MACE 0.3.16 calculations at the MACE-MPA-0+D3(BJ) level provide the density and volume per atom listed here for 16 crystals of space group Pm-3m. Unlike the other columns, the mean atomic mass comes directly from the formula.

| crystal | mean atomic mass (u) | density (g/cm³) | volume per atom (Å³) |
|---|---|---|---|
| ScIn3N4 | 55.68 | 7.5 | 12.371 |
| MgZn3O4 | 35.56 | 6.0 | 9.834 |
| Ba3SbN | 109.55 | 5.6 | 32.454 |
| Sr3SnO | 79.51 | 5.0 | 26.513 |
| LiAg3Cl4 | 59.04 | 4.8 | 20.441 |
| CaSn3S4 | 65.56 | 4.5 | 23.978 |
| Ti3AlN | 36.92 | 4.5 | 13.568 |
| Mg3ZnO4 | 25.29 | 4.4 | 9.502 |
| Sc3AlN4 | 27.23 | 4.3 | 10.614 |
| ScAl3N4 | 22.74 | 4.1 | 9.199 |
| K3AuO | 66.05 | 4.0 | 27.605 |
| Mg4Se3S | 45.77 | 4.0 | 19.193 |
| Ca3SbN | 51.20 | 3.8 | 22.147 |
| Li3AgCl4 | 33.81 | 3.1 | 18.175 |
| CaB6 | 14.99 | 2.5 | 9.827 |
| K8SeS3 | 40.66 | 2.0 | 33.724 |

The largest volume per atom in the table belongs to K8SeS3 (33.724 Å³), the smallest to ScAl3N4 (9.199 Å³). In most cases, the crystals whose volume per atom is larger also have a higher mean atomic mass. K8SeS3 and LiAg3Cl4 go against this tendency. The volume per atom of K8SeS3 is larger (33.724 Å³ against 20.441 Å³), but its mean atomic mass is lower (40.66 u against 59.04 u). Volume per atom averages 10.728 Å³ among the 3 crystals that contain scandium and 20.535 Å³ among the others.